**Table: surface energy and density of states near the Fermi level for films with (10-10) faces that contain nitrogen**

The table below lists the surface energy and density of states near the Fermi level of 6 films with (10-10) faces that contain nitrogen, which I calculated with LDA in SIESTA.

| crystal | crystal structure | film | surface energy (J/m²) | DOS within 0.2 eV of the Fermi level (states/eV per atom) |
|---|---|---|---|---|
| VMoN2(10-10) | P-3m1 | 9.7 Å | 2.7 | 0.50 |
| ZrMo2N3(10-10) | P6_322 | 4.3 Å | 2.8 | 0.64 |
| TaMoN2(10-10) | P-3m1 | 9.9 Å | 2.6 | 0.39 |
| HfN(10-10) | NiAs type | 10.8 Å | 2.8 | 0.36 |
| TaN(10-10) | NiAs type | 10.1 Å | 2.6 | 0.27 |
| Hf2CN(10-10) | P-3m1 | 5.4 Å | 3.0 | 0.76 |

At one end of the range in density of states near the Fermi level stands Hf2CN(10-10) with 0.76 states/eV per atom, at the other TaN(10-10) with 0.27 states/eV per atom. Where the surface energy is higher, the density of states near the Fermi level is mostly higher as well. Compare HfN(10-10) and VMoN2(10-10). The surface energy is 2.8 J/m² for HfN(10-10) and 2.7 J/m² for VMoN2(10-10), the density of states near the Fermi level 0.36 states/eV per atom and 0.50 states/eV per atom. Here the crystal with the higher surface energy has the lower density of states near the Fermi level, contrary to the trend.